The table below lists the Debye temperature and bulk modulus of 12 crystals of space group Pmm2, and every value in it was calculated with PET-MAD-S 1.6 in UPET 0.3.1.

| crystal | elastic Debye temperature (K) | bulk modulus (GPa) |
|---|---|---|
| WMoSiN | 478.2 | 250 |
| HfNb2MoN4 | 636.7 | 246 |
| ZrHfTi2N4 | 700.8 | 239 |
| Ta2SiC | 366.6 | 206 |
| Si3SnC4 | 844.8 | 192 |
| TiWSiGe | 358.1 | 148 |
| AlGaSbN | 334.3 | 83 |
| ScCuSeS | 212.5 | 68 |
| Al2In2SbAs3 | 271.0 | 58 |
| AlGaBiP | 269.3 | 57 |
| Cd2Hg2SeS3 | 165.0 | 54 |
| SrZr2PbS6 | 237.4 | 50 |

Of all the crystals listed, WMoSiN has the highest bulk modulus (250 GPa) and SrZr2PbS6 the lowest (50 GPa). As a rule of thumb for this table, a higher Debye temperature mostly comes with a higher bulk modulus, even if not every pair of crystals follows it. Not every pair follows the trend, however. Si3SnC4 has a higher Debye temperature than WMoSiN, with 844.8 K compared with 478.2 K, but its bulk modulus of 192 GPa is lower than the 250 GPa of WMoSiN. Averaged over the 3 crystals that contain sulfur, the bulk modulus is 57 GPa. For all the other crystals, the average is 164 GPa.